# Crystals of space group P4/mmm that contain oxygen, calculated band gaps

Logged here are 8 crystals of space group P4/mmm that contain oxygen with their band gaps, computed at the r2SCAN level using GPAW. The crystal structures had been relaxed beforehand with PBE. The mean atomic mass is not a calculated result. It follows directly from the formula.

```
crystal    mean atomic mass (u)  band gap (eV)
BaCaHf2O6                  63.0            4.2
BaHf2PbO6                  79.8            3.8
CaHfSO2                    56.5            2.6
CaTi2SnO6                  35.1            1.9
CsHf2InO6                  70.1            0.5
La2AlRuO6                  50.2            0.0
LiScFe2O4                  28.4            0.0
LiScCu2O4                  30.4            0.0
```

By and large, the band gap rises with the mean atomic mass. Crystals whose mean atomic mass is higher tend to have a band gap that is larger. Compare CsHf2InO6 and CaHfSO2. Although CsHf2InO6 has the higher mean atomic mass (70.1 u, with 56.5 u for CaHfSO2), its band gap is smaller, at 0.5 eV against 2.6 eV. The 4 crystals that contain hafnium have a mean band gap of 2.8 eV, against 0.5 eV for the others.